# Table of volume per atom, shear modulus and Debye temperature for crystals of four elements

For each of 20 crystals of four elements the table gives volume per atom, shear modulus and Debye temperature from MACE-MPA-0 calculations run in MACE.

| crystal | structure | volume per atom (Å³) | shear modulus (GPa) | elastic Debye temperature (K) |
|---|---|---|---|---|
| In3Ag2Au3Pd4 | Imm2 | 17.7 | 29 | 199.0 |
| Y4TeSeO4 | Cmmm | 18.6 | 23 | 258.3 |
| AlIn5As2P4 | Cm | 26.4 | 28 | 276.5 |
| MnCd2Re5Ge4 | Cmmm | 18.0 | 56 | 280.4 |
| MnCoIrGe | F-43m | 13.2 | 47 | 284.5 |
| HfWSiGe | Pmmm | 16.4 | 60 | 297.3 |
| InCoNi2Sb | P3m1 | 15.7 | 51 | 322.4 |
| Ca2ZnCdO4 | Cm | 15.8 | 25 | 327.9 |
| Hf3Rh3SiGe2 | P-6 | 16.5 | 78 | 341.5 |
| Hf2FeCuO6 | R3 | 11.9 | 44 | 345.1 |
| TiTa2SiC2 | P-3m1 | 12.7 | 62 | 355.5 |
| Fe3CoNiPt | Amm2 | 12.4 | 70 | 369.0 |
| LaYAl2O6 | P-3m1 | 12.9 | 35 | 387.5 |
| KRu2BiO6 | P4/mmm | 12.6 | 57 | 404.4 |
| HfTiPb2O6 | P4/mmm | 13.5 | 86 | 429.9 |
| Ba4Sn5PbO15 | P4/mmm | 14.5 | 82 | 454.1 |
| Ti3V3Si2Ge | P-62m | 14.6 | 79 | 520.8 |
| HfNb2CN2 | I4mm | 11.4 | 133 | 543.5 |
| LaNdB4C4 | P4/m | 11.2 | 101 | 632.7 |
| NbMo2Si5Ge | Cm | 14.1 | 147 | 648.2 |

Sorting by Debye temperature roughly sorts by shear modulus as well, with higher shear moduli mostly among crystals of higher Debye temperature. An exception: LaYAl2O6 has a higher Debye temperature than HfWSiGe (387.5 K against 297.3 K), yet its shear modulus is lower (35 GPa against 60 GPa). Averaged over the 3 crystals that contain carbon, the shear modulus is 99 GPa, against 59 GPa for the rest.

Such calculations cannot tell whether all of these crystals can be prepared. Some of them are known only on paper.